Calculated density, formation energy and volume per atom for a set of crystals of space group P4/mmm

The following table reports calculated values of the density, formation energy and volume per atom for 8 crystals of space group P4/mmm, obtained at the PBE+D3(BJ) level in GPAW 26.7.0. The mean atomic mass given in the table is not a calculated result but follows directly from the chemical formula.

```
crystal   mean atomic mass (u)  density (g/cm³)  formation energy (eV/atom)  volume per atom (Å³)
AuSe3                    108.5             8.36                       0.081                  21.5
CuCl2                     44.8             2.97                      -0.319                  25.0
MgI2                      92.7             3.25                      -0.857                  47.4
Li2PbSbN                  71.4             6.81                      -0.039                  17.4
Rb5PH2                    57.5             2.66                      -0.124                  36.0
AgSe3                     86.2             6.67                       0.120                  21.5
LaSnPb2                  168.0             9.80                      -0.553                  28.5
CuSe3                     75.1             5.97                       0.126                  20.9
```

Taken together, the entries show the density growing with the mean atomic mass in most cases, so that a higher mean atomic mass mostly goes with a higher density. One pair that goes against it is MgI2 and Li2PbSbN. Although MgI2 has the higher mean atomic mass, 92.7 u compared with 71.4 u, its density of 3.25 g/cm³ is lower than the 6.81 g/cm³ of Li2PbSbN. Although its atoms are heavier, MgI2 is the less dense of the two, because they take up more room, with a volume per atom of 47.4 Å³ against 17.4 Å³ for Li2PbSbN. The density climbs at each step through CuSe3 5.97 g/cm³, AgSe3 6.67 g/cm³, AuSe3 8.36 g/cm³, a series in which only one element moves down its group.